## Table of minimum direct gap and volume per atom for crystals that contain scandium

The minimum direct gap and volume per atom of 18 crystals that contain scandium are tabulated below. I obtained them from calculations with optB86b-vdW, carried out in VASP. Mean atomic mass is fixed by the formula, so it is not a result of these calculations.

| crystal | structure | minimum direct gap (eV) | volume per atom (Å³) | mean atomic mass (u) |
|---|---|---|---|---|
| Sc2Ge2Te5 | P-3m1 | 0.78 | 28.542 | 97 |
| Sc4Te3Se3 | C2 | 0.80 | 25.807 | 80 |
| ScZn2CuSe4 | I-42m | 1.45 | 23.697 | 69 |
| YScIn2N4 | Pmm2 | 1.46 | 12.879 | 52 |
| ScInN2 | R-3m | 2.44 | 12.061 | 47 |
| Sc3In2N5 | I4/mmm | 0.37 | 11.944 | 43 |
| Sc2InN3 | P-3m1 | 2.11 | 11.823 | 41 |
| Y2Sc5InN8 | C222 | 0.49 | 12.362 | 39 |
| Sc3Ga3WO12 | R3 | 3.31 | 10.932 | 38 |
| Y2Sc5GaN8 | C222 | 0.35 | 12.043 | 37 |
| ScGaN2 | R-3m | 2.78 | 10.446 | 36 |
| Sc3Ga2N5 | I4/mmm | 0.23 | 10.713 | 34 |
| Y2Sc5AlN8 | C222 | 0.19 | 11.899 | 34 |
| Li2ScRhO4 | P-3m1 | 1.35 | 12.172 | 28 |
| Sc3AlN4 | R-3m | 1.49 | 10.605 | 27 |
| Sc2AlN3 | P-3m1 | 1.83 | 10.357 | 26 |
| Sc2AlN3 | I4/mmm | 0.38 | 10.507 | 26 |
| ScAlN2 | P4/mmm | 0.70 | 10.062 | 25 |

Comparing minimum direct gap with mean atomic mass across these crystals gives no recognisable trend.